Crystals of space group P1, with longitudinal speed of sound, Young's modulus and formation energy

Calculated longitudinal speed of sound, Young's modulus and formation energy are tabulated for 7 crystals of space group P1. Calculations were done with PBEsol in the unnamed code.

<table>
<tr><th>crystal</th><th>longitudinal speed of sound (km/s)</th><th>Young's modulus (GPa)</th><th>formation energy (eV/atom)</th></tr>
<tr><td>AlTlCu2SeS3</td><td>4.5</td><td>70.86</td><td>-0.498</td></tr>
<tr><td>Ga2CuAgTe2SeS</td><td>4.0</td><td>60.47</td><td>-0.329</td></tr>
<tr><td>Pb2BiSb3S6O6</td><td>3.9</td><td>63.79</td><td>-0.687</td></tr>
<tr><td>MgZnCd2Te2Se2</td><td>3.6</td><td>43.97</td><td>-0.612</td></tr>
<tr><td>BeCu2GeTeSe3</td><td>4.5</td><td>85.30</td><td>-0.295</td></tr>
<tr><td>AlInCu2SeS3</td><td>5.1</td><td>78.07</td><td>-0.629</td></tr>
<tr><td>AlGaCu2SeS3</td><td>5.5</td><td>92.82</td><td>-0.677</td></tr>
</table>

The Young's modulus ranges from 43.97 GPa for MgZnCd2Te2Se2 to 92.82 GPa for AlGaCu2SeS3. Where the longitudinal speed of sound is higher, the Young's modulus is usually higher as well. Against this trend, the Young's modulus of Ga2CuAgTe2SeS (60.47 GPa) is lower than that of Pb2BiSb3S6O6 (63.79 GPa), even though the longitudinal speed of sound of Ga2CuAgTe2SeS (4.0 km/s) is higher than that of Pb2BiSb3S6O6 (3.9 km/s). The Young's modulus decreases at each step down the group: AlGaCu2SeS3 92.82 GPa, AlInCu2SeS3 78.07 GPa, AlTlCu2SeS3 70.86 GPa.

These calculations do not establish that every crystal listed can be made. Some of them exist only on paper.